Table: lattice parameter a and formation energy of crystals of space group Pmm2 that contain nitrogen

Using CP2K at the PBE level, we calculated the lattice parameter a and formation energy of 10 crystals of space group Pmm2 that contain nitrogen. The values are listed below. Note the mean atomic mass column: it comes straight from the formula rather than from the calculations.

```
crystal    a (Å)  mean atomic mass (u)  formation energy (eV/atom)
Ti2WMoCN    4.21                    67                      −0.615
NbMoN2      2.86                    54                      −0.741
YScIn2N4    3.36                    52                      −0.765
VMoN2       2.75                    44                      −0.771
TaMoN2      2.87                    76                      −0.787
YScAlInN4   3.28                    41                      −0.986
Sc2AlInN4   3.17                    36                      −1.063
TiWN2       2.79                    65                      −1.108
HfTiTa2N4   3.00                    81                      −1.461
Zr2HfTiN4   3.13                    58                      −1.729
```

Knowing the lattice parameter a of a crystal in this table tells us little about its formation energy. Compare Sc2AlInN4 and Zr2HfTiN4. Their lattice parameters a are close, 3.17 Å and 3.13 Å, yet their formation energies are not: −1.063 eV/atom for Sc2AlInN4 against −1.729 eV/atom for Zr2HfTiN4.